## Calculated mean nearest-neighbour distance, density of states near the Fermi level and surface energy of films that contain nitrogen

The table lists the mean nearest-neighbour distance, density of states near the Fermi level and surface energy of 13 films that contain nitrogen. All values were calculated with r2SCAN in the unnamed plane-wave code.

```
crystal         crystal structure    film  mean nearest-neighbour distance (Å)  DOS within 0.2 eV of the Fermi level (states/eV per atom)  surface energy (J/m²)
WMoN2(110)                   Pmm2   9.1 Å                               2.0945                                                      0.627                    1.8
ZrHfN2(010)                  C2/m   4.8 Å                               2.1047                                                      0.610                    2.6
VMoN2(11-20)                P-6m2   4.2 Å                               1.9905                                                      0.554                    2.7
ZrV2CN2(11-20)               P3m1   4.5 Å                               1.9971                                                      0.546                    2.5
TaMo3N4(10-10)              P-3m1   7.4 Å                               2.1225                                                      0.536                    2.3
WN(11-20)                 WC type   7.1 Å                               2.1296                                                      0.508                    2.0
Ti2AlN(11-20)            P6_3/mmc   4.5 Å                               2.1681                                                      0.495                    2.3
MoN(10-10)               P6_3/mmc   9.9 Å                               2.1225                                                      0.492                    2.2
Ta3CN2(010)                    Cm   7.4 Å                               2.1256                                                      0.463                    3.1
HfTiNbN3(010)                Imm2   4.4 Å                               2.1453                                                      0.462                    1.5
YNbN2(11-20)             P6_3/mmc   6.3 Å                               2.1158                                                      0.430                    2.4
ZrN(001)                rock salt  11.4 Å                               2.2525                                                      0.339                    1.6
Ta2WCN2(010)                 Amm2  17.5 Å                               2.1780                                                      0.244                    3.6
```

Where the mean nearest-neighbour distance is larger, the density of states near the Fermi level is mostly lower. Check WN(11-20) and YNbN2(11-20) for yourself. WN(11-20) has the larger mean nearest-neighbour distance (2.1296 Å, against 2.1158 Å for YNbN2(11-20)), yet its density of states near the Fermi level (0.508 states/eV per atom) is higher than that of YNbN2(11-20) (0.430 states/eV per atom). The density of states near the Fermi level ranges from 0.244 states/eV per atom for Ta2WCN2(010) to 0.627 states/eV per atom for WMoN2(110). 4 crystals in the table contain molybdenum. Their mean density of states near the Fermi level is 0.552 states/eV per atom. The others average 0.455 states/eV per atom.